The elastic constant C11, density and Poisson's ratio of 7 crystals of space group P6_3/mmc that contain oxygen are listed in the table below. All values were calculated with SevenNet-l3i5 in SevenNet.

```
crystal    C11 (GPa)  density (g/cm³)  Poisson's ratio
GaBiO3         183.8             7.83             0.36
GaInCu2O5      176.4             6.01             0.40
Zn4AlInO7      210.7             5.48             0.35
YGaO3          227.2             5.36             0.32
Mg2GaInO5      201.0             4.75             0.33
LiSmO2         168.0             4.73             0.38
Mg4Ga2O7       201.1             3.85             0.34
```

In most cases, the Poisson's ratio is lower where the elastic constant C11 is higher. Counter to the trend, Zn4AlInO7 shows a Poisson's ratio of 0.35, which is higher than the 0.33 found for Mg2GaInO5, even though Zn4AlInO7 has the higher elastic constant C11 (210.7 GPa against 201.0 GPa). The Poisson's ratio is highest for GaInCu2O5 (0.40) and lowest for YGaO3 (0.32).